Computed volume per atom, minimum direct gap and formation energy, crystals that contain gallium

SIESTA was used with PW91 to calculate the volume per atom, minimum direct gap and formation energy of the 6 crystals that contain gallium tabulated below.

| crystal | volume per atom (Å³) | minimum direct gap (eV) | formation energy (eV/atom) |
|---|---|---|---|
| Ga2CdSe4 (I-4) | 26.744 | 1.322 | -0.6576 |
| AlGaInP3 (P3m1) | 23.028 | 0.951 | -0.4195 |
| Ga3AsP2 (Imm2) | 22.179 | 0.977 | -0.4012 |
| AlGaInN3 (P3m1) | 12.881 | 0.729 | -0.6590 |
| ScGa3O6 (Cm) | 11.628 | 2.374 | -2.3005 |
| GaCuO2 (P6_3/mmc) | 11.430 | 1.414 | -1.3284 |

Crystals with a higher formation energy generally also have a larger volume per atom, although the pattern is not without exceptions. Ga3AsP2 and Ga2CdSe4 go against this tendency. The formation energy of Ga3AsP2 is higher (-0.4012 eV/atom compared with -0.6576 eV/atom), but its volume per atom, at 22.179 Å³, is smaller than the 26.744 Å³ of Ga2CdSe4. At 26.744 Å³, the volume per atom of Ga2CdSe4 is the largest in the table, whereas that of GaCuO2, at 11.430 Å³, is the smallest.